In this table you will find 10 crystals of space group I-42m that contain oxygen. I computed their band gaps with AM05, running SIESTA 5.4.2. Before these calculations, the structures had been relaxed with another method, namely PBEsol. The column with the mean atomic mass needs no calculation, since the formula already fixes it.

```
crystal    mean atomic mass (u)  band gap (eV)
KYPb2O6                   63.84           0.00
SrSn2PbO6                 62.82           1.37
KYSn2O6                   46.14           1.59
SrTi2PbO6                 48.65           1.87
KYTi2O6                   31.97           2.08
LaAl2BiO6                 49.78           2.53
SrZr2PbO6                 57.33           3.35
SrHf2PbO6                 74.78           3.47
KYSi2O6                   28.02           3.49
KYHf2O6                   58.10           4.04
```

If there is a connection between band gap and mean atomic mass in these crystals, the table does not show it clearly. I find the largest band gap for KYHf2O6, at 4.04 eV, and the smallest for KYPb2O6, at 0.00 eV. Down the group, the band gap goes up without a break: SrTi2PbO6 1.87 eV, SrZr2PbO6 3.35 eV, SrHf2PbO6 3.47 eV. Measured band gaps are usually larger than those calculated with AM05.